Calculated substitution energy and maximum gap near the Fermi level of point defects in crystals that contain gallium

We have now completed PBEsol calculations in Quantum ESPRESSO for 9 point defects in crystals that contain gallium, and the table below gives the resulting substitution energy and maximum gap near the Fermi level for each of them.

| crystal | crystal structure | defect | substitution energy (eV) | max. gap near the Fermi level (eV) |
|---|---|---|---|---|
| Al5GaN6 | P3m1 | Si-doped, cell of 48 atoms | 6.493 | 0.388 |
| GaAl3N4 | P-42m | Sn-doped, −3% biaxial strain in the (001) plane, cell of 32 atoms | 3.613 | 2.969 |
| ScAl2GaN4 | P3m1 | Mg-doped, cell of 32 atoms | 3.015 | 2.980 |
| Ga3As2P | P3m1 | C-doped, cell of 24 atoms | 2.788 | 0.567 |
| AlGa2P3 | P6_3mc | Si-doped, cell of 36 atoms | 2.331 | 1.011 |
| GaAlN2 | P3m1 | In-doped, cell of 32 atoms | 1.738 | 2.328 |
| MgGa2O4 | Imma | In-doped, cell of 28 atoms | 1.169 | 2.478 |
| GaInP2 | R3m | Si-doped, cell of 28 atoms | 1.135 | 0.227 |
| YZnGaO4 | R3m | Al-doped, cell of 28 atoms | -2.273 | 2.166 |

The substitution energy and the maximum gap near the Fermi level do not appear to be connected in any clear way for these crystals. If we group together the 3 crystals that contain phosphorus, their mean maximum gap near the Fermi level comes to 0.602 eV, while the other crystals average 2.218 eV. The largest maximum gap near the Fermi level in the table belongs to Mg-doped ScAl2GaN4 (2.980 eV), and the smallest to Si-doped GaInP2 (0.227 eV). Defect energies are reported for neutral defects, with atoms exchanged against the pure elements.